**Results for crystals with the fcc structure: elastic constant C44 and volume per atom**

Here we look at 8 crystals with the fcc structure. For each one the table gives elastic constant C44 and volume per atom, calculated with rSCAN using VASP.

| crystal | C44 (GPa) | volume per atom (Å³) |
|---|---|---|
| Au | 30.13 | 17.542 |
| Rh | 197.48 | 13.739 |
| Pd | 65.58 | 14.904 |
| Li | 10.71 | 21.070 |
| Ir | 273.34 | 14.304 |
| Ag | 47.14 | 17.219 |
| Re | 219.91 | 14.737 |
| Ru | 253.88 | 13.577 |

The elastic constant C44 is highest for Ir (273.34 GPa) and lowest for Li (10.71 GPa). Compare the columns for elastic constant C44 and volume per atom. Where the elastic constant C44 is higher, the volume per atom is mostly smaller. Not every pair fits. Compare Ir (elastic constant C44 273.34 GPa, volume per atom 14.304 Å³) with Rh (elastic constant C44 197.48 GPa, volume per atom 13.739 Å³). The elastic constant C44 is higher for Ir, and yet the volume per atom is larger.